Calculated mean nearest-neighbour distance and band gap of films that contain potassium

The following table gives the mean nearest-neighbour distance and band gap for 17 films that contain potassium. Every entry is the result of a PBEsol calculation performed with GPAW.

| crystal | crystal structure | film | mean nearest-neighbour distance (Å) | band gap (eV) |
|---|---|---|---|---|
| KAsF6(11-20) | R-3 | 7.4 Å | 1.889 | 5.312 |
| KCl(001) | rock salt | 12.5 Å | 3.100 | 5.040 |
| RbK2Cl3(010) | Immm | 6.4 Å | 3.114 | 4.925 |
| RbKCl2(11-20) | R-3m | 4.5 Å | 2.989 | 4.622 |
| Rb2K3Cl5(010) | C2/m | 8.0 Å | 3.216 | 4.233 |
| KTlCl2(001) | – | 12 Å, Tl at the surface | 3.042 | 2.985 |
| KLiZnS2(100) | I-4m2 | 3.9 Å | 2.414 | 2.606 |
| KNaLi2Te2(110) | Pmma | 9.3 Å | 2.857 | 2.059 |
| KNaTe(001) | Pnma | 9.2 Å | 3.135 | 1.855 |
| K2Be2AsP(11-20) | P-6m2 | 5.7 Å | 2.419 | 1.438 |
| KBiS2(11-20) | R-3m | 6.1 Å | 2.841 | 0.794 |
| K3Ag2Bi5S10(11-20) | – | 10 Å, Ag at the surface | 2.682 | 0.720 |
| KSnAs(10-10) | – | 7 Å, As at the surface | 2.844 | 0.438 |
| KGa2In2(100) | I4/mmm | 11.5 Å | 2.846 | 0.000 |
| KLiNb2Se4(11-20) | P-3m1 | 5.3 Å | 2.604 | 0.000 |
| KFe2As2(101) | I4/mmm | 3.6 Å | 2.513 | 0.000 |
| K2HgAs(10-10) | P6_3/mmc | 13.5 Å | 3.057 | 0.000 |

I can see no clear relation between band gap and mean nearest-neighbour distance in this table. Among the crystals that contain chlorine, of which there are 5, the band gap averages 4.361 eV, while among the rest it averages 1.268 eV.